Set out below are the mean nearest-neighbour distance, refractive index at 589 nm and refractive index at 193 nm of 6 crystals of space group P6_3/mmc. Every value was calculated with VASP 6.6.1, using rev-vdW-DF2.

```
crystal	mean nearest-neighbour distance (Å)	refractive index at 589 nm	refractive index at 193 nm
SnS2	2.6389	3.0	1.41
Se2C	2.3211	3.7	0.59
MoSe2	2.5396	5.0	1.35
TiS2	2.4384	2.8	0.99
ZrS2	2.5857	2.5	1.93
HfS2	2.5623	2.5	2.48
```

The extremes of mean nearest-neighbour distance are found in SnS2 (2.6389 Å) and Se2C (2.3211 Å). In most cases, the crystal with the larger mean nearest-neighbour distance of a given pair is also the one with the higher refractive index at 193 nm.

The tendency does not hold for SnS2 and HfS2. Although the mean nearest-neighbour distance of SnS2 is larger (2.6389 Å as against 2.5623 Å), its refractive index at 193 nm of 1.41 is lower than the 2.48 of HfS2. Replacing one element by the one below it in the same group does not change the mean nearest-neighbour distance in a consistent direction, as the series TiS2 2.4384 Å, ZrS2 2.5857 Å, HfS2 2.5623 Å shows.